Calculated surface energy and mean nearest-neighbour distance for films that contain arsenic

The table lists the surface energy and mean nearest-neighbour distance of 11 films that contain arsenic, calculated with PET-OMat-S in UPET.

| crystal | crystal structure | film | surface energy (J/m²) | mean nearest-neighbour distance (Å) |
|---|---|---|---|---|
| Al2AsP(11-20) | R3m | 15.8 Å | 0.76 | 2.39 |
| Ga3In2As5(100) | C2 | 13.8 Å | 0.69 | 2.55 |
| MnAs(100) | Pnma | 8.1 Å | 1.59 | 2.43 |
| AlGaSbAs(010) | Cm | 6.3 Å | 0.50 | 2.53 |
| AlGa2As3(010) | Imm2 | 18.1 Å | 0.56 | 2.48 |
| Ga4SbAsP2(11-20) | R3m | 6.1 Å | 0.55 | 2.42 |
| MgSnAs2(110) | I-42d | 4.3 Å | 0.46 | 2.56 |
| LaIr2As2(100) | P4/nmm | 4.3 Å | 0.86 | 2.55 |
| AlGa4As5(100) | Imm2 | 4.0 Å | 0.47 | 2.43 |
| Ga3As2P(11-20) | P3m1 | 3.9 Å | 0.47 | 2.38 |
| NiAs2(001) | Pnnm | 3.6 Å | 0.85 | 2.26 |

MnAs(100) has the highest surface energy in the table (1.59 J/m²). The lowest belongs to MgSnAs2(110) (0.46 J/m²). No clear link between the surface energy and the mean nearest-neighbour distance appears in these data. Averaged over the 6 crystals that contain gallium, the surface energy is 0.54 J/m², against 0.90 J/m² for the rest.